This table collects change in volume per atom, distance to the site's neighbours and density of states near the Fermi level for 8 point defects in crystals that contain cobalt, all obtained from PBEsol calculations in the unnamed code.

| crystal | crystal structure | defect | change in volume (%) | mean distance to neighbours (Å) | DOS within 0.4 eV of the Fermi level (states/eV per atom) |
|---|---|---|---|---|---|
| Fe2Co3Ge | P-3m1 | Ni-doped, cell of 36 atoms | -0.5 | 2.49 | 0.890 |
| Co2B | I4/mcm | Ni-doped, cell of 24 atoms | 0.1 | 2.44 | 1.042 |
| CoSn2 | I4/mcm | 6.25% Sb | 0.2 | 3.12 | 0.537 |
| Co2AuSn | Pmmm | 12.5% In, +1% biaxial strain in the (100) plane | 0.4 | 2.75 | 1.068 |
| Ca2Co2O5 | Pbam | Zn-doped, cell of 36 atoms | 1.3 | 1.97 | 0.555 |
| AlCo2Si2 | P-3m1 | Sb-doped, cell of 45 atoms | 1.8 | 2.66 | 0.315 |
| CoNi3Si8 | Cmmm | 6.25% As | 1.9 | 2.58 | 0.250 |
| CoNiSi2 | Pmn2_1 | 25% Sb, −1.5% biaxial strain in the (100) plane | 9.0 | 2.57 | 0.338 |

- Crystals with a larger change in volume per atom mostly have a lower density of states near the Fermi level.
- Co2AuSn with 12.5% In departs from the tendency relative to Ni-doped Fe2Co3Ge: a larger change in volume per atom (0.4 % against -0.5 %) with a higher density of states near the Fermi level (1.068 states/eV per atom against 0.890 states/eV per atom).
- Of all entries, Co2AuSn with 12.5% In has the highest density of states near the Fermi level (1.068 states/eV per atom). The lowest belongs to CoNi3Si8 with 6.25% As (0.250 states/eV per atom).